### Table of minimum direct gap, formation energy and density: crystals of space group R3

Below are the minimum direct gap, formation energy and density of 12 crystals of space group R3, all calculated in VASP at the PBEsol level.

```
crystal         minimum direct gap (eV)  formation energy (eV/atom)  density (g/cm³)
K6NbSbSe8                         1.431                      -0.951             3.58
Sc2AlN3                           2.096                      -1.680             3.61
KHgAs3O6                          1.745                      -1.173             4.38
LaYAl2O6                          4.161                      -3.191             5.37
NaNb2CuO6                         0.876                      -2.273             5.40
GeSb2O6                           1.866                      -1.306             5.65
La5AlO9                           3.874                      -3.401             6.19
LiInSn2O6                         2.049                      -1.790             6.31
Ga5InN6                           1.360                      -0.503             6.32
Na2Li2Ta3NbO12                    3.222                      -2.711             6.51
Ga3SbO6                           2.017                      -1.682             6.53
GaInSn2O6                         1.454                      -1.553             6.80
```

The minimum direct gap mostly falls as the formation energy rises: a higher formation energy tends to come with a smaller minimum direct gap. The trend fails for GeSb2O6 against NaNb2CuO6. With the higher formation energy (-1.306 eV/atom against -2.273 eV/atom), GeSb2O6 has the larger minimum direct gap (1.866 eV against 0.876 eV). Of all entries, LaYAl2O6 has the largest minimum direct gap, at 4.161 eV, while NaNb2CuO6 has the smallest, at 0.876 eV. For the 3 crystals that contain aluminium, the minimum direct gap averages 3.377 eV. For the others it averages 1.780 eV.